**Comparison of crystals of three elements by calculated mean nearest-neighbour distance, elastic constant C44 and elastic constant C33**

The table collects the calculated mean nearest-neighbour distance, elastic constant C44 and elastic constant C33 of 9 crystals of three elements, obtained with PET-OMAD-S as implemented in UPET.

| crystal | structure | mean nearest-neighbour distance (Å) | C44 (GPa) | C33 (GPa) |
|---|---|---|---|---|
| Na4MgAg | I422 | 3.1090 | 6.52 | 36.15 |
| Mg2Cd3Ag3 | P-6m2 | 2.9336 | 38.35 | 140.68 |
| SnPb2S3 | P-3m1 | 2.9070 | 46.39 | 68.99 |
| NbAl2Ru3 | P-3m1 | 2.5997 | 107.89 | 366.98 |
| Al4AuPd | R-3m | 2.5413 | 32.83 | 169.69 |
| Si3Ge5Sn2 | R3m | 2.4413 | 26.73 | 120.30 |
| TiNbC2 | P4/mmm | 2.1851 | 125.33 | 564.33 |
| NbGeO4 | I-4m2 | 1.9735 | 34.26 | 200.87 |
| InAlN2 | I-42d | 1.9663 | 107.63 | 213.42 |

An inverse relation between elastic constant C33 and mean nearest-neighbour distance is seen: the crystals with a higher elastic constant C33 mostly show a smaller mean nearest-neighbour distance. Counter to the trend, NbAl2Ru3 shows a mean nearest-neighbour distance of 2.5997 Å, which is larger than the 2.4413 Å found for Si3Ge5Sn2, even though NbAl2Ru3 has the higher elastic constant C33 (366.98 GPa against 120.30 GPa). The tendency is also broken by TiNbC2 and InAlN2. The elastic constant C33 of TiNbC2 (564.33 GPa) is higher than that of InAlN2 (213.42 GPa), but the mean nearest-neighbour distance of TiNbC2 (2.1851 Å) is larger than the 1.9663 Å reported for InAlN2. Values of the mean nearest-neighbour distance range from 1.9663 Å for InAlN2 to 3.1090 Å for Na4MgAg.